# Memo on longitudinal speed of sound and formation energy of crystals that contain hafnium

Below are the longitudinal speed of sound and formation energy for 9 crystals that contain hafnium. All values come from PET-OMat-S calculations that I ran in UPET.

```
crystal              longitudinal speed of sound (km/s)  formation energy (eV/atom)
Hf3PtSi4 (Pm)                                      4.42                       −0.62
ZrHfMo2Si2 (Pmc2_1)                                6.13                       −0.71
HfNbN2 (Pmmn)                                      6.70                       −1.43
Hf3ZnGa3Co2 (P-6)                                  4.51                       −0.49
HfTaB4 (Immm)                                      7.00                       −0.85
Hf3Si3N8 (P-6)                                     5.77                       −1.20
Hf2CoPd (Heusler)                                  3.84                       −0.46
ZrHf3CN (Amm2)                                     5.22                       −0.98
Hf2TiNbN4 (Pmmm)                                   6.57                       −1.59
```

Sorting the table by formation energy puts most crystals in roughly the reverse order by longitudinal speed of sound, so a higher formation energy usually means a lower longitudinal speed of sound. One exception is ZrHfMo2Si2: its formation energy is higher than that of ZrHf3CN (−0.71 eV/atom against −0.98 eV/atom), yet its longitudinal speed of sound is higher (6.13 km/s against 5.22 km/s).

HfTaB4 and Hf3Si3N8 do not follow the tendency either. With −0.85 eV/atom against −1.20 eV/atom, HfTaB4 has the higher formation energy, but its longitudinal speed of sound is higher, at 7.00 km/s compared with 5.77 km/s for Hf3Si3N8. Taking only the 4 crystals that contain nitrogen, I get a mean formation energy of −1.30 eV/atom, compared with −0.63 eV/atom for all other entries. Of all entries, Hf2CoPd shows the highest formation energy (−0.46 eV/atom), while Hf2TiNbN4 shows the lowest formation energy (−1.59 eV/atom).